**Point defects in crystals that contain selenium: outward shift of the neighbours, defect formation energy and maximum shift of a host atom**

The table below lists outward shift of the neighbours, defect formation energy and maximum shift of a host atom for 10 point defects in crystals that contain selenium. All values are calculated, using MACE-MPA-0+D3(BJ) in MACE 0.3.16.

| crystal | crystal structure | defect | mean outward shift of neighbours (Å) | defect formation energy (eV) | max. shift of a host atom (Å) |
|---|---|---|---|---|---|
| ThSeO | P4/nmm | Se vacancy, cell of 23 atoms | -0.03 | 3.90 | 0.1 |
| Mo4TeSeS6 | P3m1 | S vacancy (site 2 of 6), cell of 35 atoms | 0.01 | 3.11 | 0.2 |
| GaSe | P-6m2 | Se vacancy (site 2 of 2), cell of 31 atoms | -0.21 | 2.90 | 0.2 |
| WSeS | P-6m2 | Se vacancy, cell of 23 atoms | -0.10 | 2.63 | 0.1 |
| MoSe2 | – | Mo vacancy, sheet, cell of 35 atoms | -0.19 | 1.84 | 0.2 |
| Sn2Se3S | P3m1 | Se-on-Sn antisite (next to 6 Se), cell of 24 atoms | -0.05 | 1.57 | 0.1 |
| GaInTeSe | R3m | Te vacancy, +1% biaxial strain in the (0001) plane, cell of 27 atoms | -0.46 | 1.35 | 0.5 |
| Sb2Te2Se | R3m | Te-on-Sb antisite (next to 6 Te), cell of 35 atoms | 0.03 | 0.60 | 0.1 |
| Al8Se7S | Cm | S-on-Se antisite (site 1 of 7), cell of 32 atoms | -0.06 | -0.40 | 0.1 |
| Zn3HgTe2Se2 | Pmm2 | Zn-on-Hg antisite, cell of 32 atoms | -0.16 | -0.75 | 0.2 |

Of all these crystals, the Se vacancy in ThSeO has the highest defect formation energy and the Zn-on-Hg antisite in Zn3HgTe2Se2 the lowest. The values are 3.90 eV and -0.75 eV. I see no clear link between defect formation energy and outward shift of the neighbours in this table.

For the defects: they are neutral, and atoms go to or come from the pure elements.